### Effective electron mass and formation energy across crystals of space group Im-3m

This data set contains 13 crystals of space group Im-3m. For each, VASP 6.6.1 with PBEsol provides the calculated effective electron mass and formation energy.

| crystal | electron mass (mₑ) | formation energy (eV/atom) |
|---|---|---|
| Cs4I3Cl | 0.30 | −1.75 |
| Al3GaF12 | 0.60 | −3.33 |
| AlGa3F12 | 0.44 | −2.84 |
| Y3AlF12 | 0.62 | −3.92 |
| CsRb3Pb4Br12 | 0.19 | −1.36 |
| La3ScAl4O12 | 0.81 | −3.32 |
| Cs4Sn3PbI12 | 0.08 | −1.12 |
| La3YAl4O12 | 0.50 | −3.42 |
| La3YSc4O12 | 0.61 | −3.38 |
| Cs4Br3Cl | 0.30 | −1.92 |
| Cs4IBr3 | 0.30 | −1.84 |
| K4BrCl3 | 0.37 | −1.89 |
| Cs4Sn3PbCl12 | 0.17 | −1.50 |

Y3AlF12 shows the lowest formation energy (−3.92 eV/atom), while Cs4Sn3PbI12 shows the highest (−1.12 eV/atom). The formation energy and the effective electron mass tend to move in opposite directions: a higher formation energy usually comes with a smaller effective electron mass. La3ScAl4O12 and La3YAl4O12 run against this tendency: La3ScAl4O12 has the higher formation energy (−3.32 eV/atom against −3.42 eV/atom), yet its effective electron mass is larger (0.81 mₑ against 0.50 mₑ). For the 6 crystals that contain caesium, the formation energy averages −1.58 eV/atom, compared with −3.16 eV/atom for the rest.